Crystals that contain antimony: effective electron mass, band gap and effective hole mass

Calculations with mTASK, performed in VASP, provide the effective electron mass, band gap and effective hole mass of the 6 crystals that contain antimony gathered in the following table. Structural relaxation had been carried out beforehand with r2SCAN, and these structures were used without change. The mean atomic mass simply reflects the formula of each crystal and is not a calculated result. These results do not establish that each crystal can actually be made. Some of the structures considered exist only on paper.

```
crystal,structure,electron mass (mₑ),band gap (eV),hole mass (mₑ),mean atomic mass (u)
In3Sb2P,Imm2,0.04,0.5,0.080,103.16
B3SbAsP,P3m1,0.30,0.8,0.204,43.35
In6SbAsP4,C222,0.08,1.1,0.161,84.12
CaMg2SbN,P4/mmm,0.17,1.2,0.215,44.89
Al3SbAsP,P3m1,0.32,1.5,0.284,51.43
Al6SbAs4P,P3m1,0.37,1.8,0.306,51.19
```

A larger band gap generally goes along with a larger effective hole mass in this set. Not every pair follows this pattern. Although In6SbAsP4 has a larger band gap than B3SbAsP, 1.1 eV versus 0.8 eV, its effective hole mass of 0.161 mₑ is smaller than that of B3SbAsP, which is 0.204 mₑ. In terms of effective hole mass, the table spans from In3Sb2P, at 0.080 mₑ, up to Al6SbAs4P, at 0.306 mₑ.